Below are 16 crystals of space group P4/mmm that contain oxygen. For each one the table gives the density and mean nearest-neighbour distance, as calculated with PET-OMat-S in UPET.

| crystal | density (g/cm³) | mean nearest-neighbour distance (Å) |
|---|---|---|
| Ba3MgP2O | 3.7 | 2.59 |
| MnCdO2 | 6.5 | 2.33 |
| TaPb2BiO6 | 9.5 | 2.24 |
| SrCoSO2 | 4.6 | 2.24 |
| La2YScO6 | 5.7 | 2.24 |
| Ba2ZrTiO6 | 6.0 | 2.21 |
| ScPb2SbO6 | 8.1 | 2.18 |
| TaInSn2O6 | 7.4 | 2.16 |
| TiSnPb2O6 | 8.5 | 2.16 |
| Sr2TiVO6 | 5.1 | 2.12 |
| Sm2NiSnO6 | 7.5 | 2.11 |
| CaCoO2 | 4.4 | 2.11 |
| Li2HfVO4 | 6.6 | 2.09 |
| V2GaAgO6 | 5.6 | 2.06 |
| LiNiO2 | 4.8 | 1.99 |
| OsTcO6 | 6.0 | 1.87 |

- For mean nearest-neighbour distance, the extremes are Ba3MgP2O (2.59 Å), with the largest value, and OsTcO6 (1.87 Å), with the smallest value.
- In this table, mean nearest-neighbour distance and density show no clear relation to each other.
- Despite nearly matching mean nearest-neighbour distance (2.12 Å for Sr2TiVO6, 2.11 Å for Sm2NiSnO6), the two differ clearly in density, with 5.1 g/cm³ and 7.5 g/cm³.

These calculations do not tell us whether all of these crystals can actually be made, and some of them exist only on paper.